Entries: 17 crystals that contain hafnium. Columns: volume per atom, formation energy and density, as calculated with SevenNet-l3i5 in SevenNet. Unlike the other columns, the mean atomic mass needs no calculation: the formula fixes it.

```
crystal              volume per atom (Å³)  formation energy (eV/atom)  density (g/cm³)  mean atomic mass (u)
Hf3Si2Ge2SnO16 (C2)                  10.3                      -2.576             7.48                  46.3
Hf3Ti5N8 (P4/mmm)                    10.5                      -1.753             8.76                  55.4
Hf3TiO8 (Pmm2)                       11.1                      -3.331             8.89                  59.3
Zr2HfGeO8 (P-42m)                    11.1                      -2.971             7.00                  46.8
Hf3GeO8 (Pmm2)                       11.2                      -2.942             9.11                  61.3
Hf2Sn3O10 (R-3m)                     11.3                      -2.213             8.58                  58.2
Zr2HfGeO8 (P-4m2)                    11.4                      -2.799             6.84                  46.8
Hf2SiGeO8 (I-4m2)                    11.4                      -2.888             7.10                  48.8
HfTiC2 (Pmmn)                        11.4                      -0.912             9.08                  62.6
Zr2HfN3 (P-3m1)                      12.1                      -1.755             9.22                  67.2
Hf5SiN8 (R-3m)                       12.4                      -1.463             9.84                  73.8
Mg2HfTiO6 (P4mm)                     13.5                      -2.807             4.55                  37.1
BaSrHfTiO6 (I-4)                     13.6                      -3.234             6.70                  54.7
SrHfO3 (Pnma)                        13.9                      -3.399             7.51                  62.8
Zr2Hf2Ni7Ge6 (Fmmm)                  14.2                      -0.673             9.50                  81.5
ZrHfVRe3 (P6_3mc)                    17.3                      -0.402            14.07                 146.5
KHf2AlS5O (Amm2)                     22.9                      -1.553             4.34                  59.9
```

In most cases a higher density comes with a higher mean atomic mass. Not every pair follows this. For Hf3Si2Ge2SnO16 the density is 7.48 g/cm³, for KHf2AlS5O it is 4.34 g/cm³, yet the mean atomic mass of Hf3Si2Ge2SnO16, at 46.3 u, is lower than the 59.9 u of KHf2AlS5O. The lower density of KHf2AlS5O comes entirely from the room its atoms take up (22.9 Å³ each, against 10.3 Å³ for Hf3Si2Ge2SnO16). Its atoms are heavier, which works the other way but not by enough. A further exception: Hf3TiO8 has the higher density (8.89 g/cm³ against 7.51 g/cm³), yet its mean atomic mass is lower than that of SrHfO3 (59.3 u against 62.8 u). Density equals mean atomic mass over volume per atom. SrHfO3 has heavier atoms than Hf3TiO8, but they take up 13.9 Å³ against 11.1 Å³, and that is why SrHfO3 ends up less dense. The density ranges from 4.34 g/cm³ for KHf2AlS5O to 14.07 g/cm³ for ZrHfVRe3.